For 11 crystals with the spinel structure, the minimum direct gaps were calculated in FLEUR with PBE, and the table collects the results. Structural relaxation had been done separately, with PBEsol. Unlike the other columns, the mean atomic mass was fixed by the formula alone.

```
crystal,mean atomic mass (u),minimum direct gap (eV)
MgAl2O4,20,5.3
Mg2TiO4,23,4.5
ZnAl2O4,26,4.1
Sc2ZnO4,31,3.1
Sc2CdO4,38,2.9
CdAl2O4,33,2.8
ZnGa2O4,38,2.8
Al2CdS4,42,2.6
MgAl2S4,30,2.6
MgIn2O4,45,2.1
MgRh2O4,42,1.2
```

For minimum direct gap, the extremes were MgAl2O4 at 5.3 eV and MgRh2O4 at 1.2 eV. Where the mean atomic mass was higher, the minimum direct gap was usually smaller. One exception was Sc2CdO4: its mean atomic mass was higher than that of MgAl2S4 (38 u against 30 u), yet its minimum direct gap was larger (2.9 eV against 2.6 eV).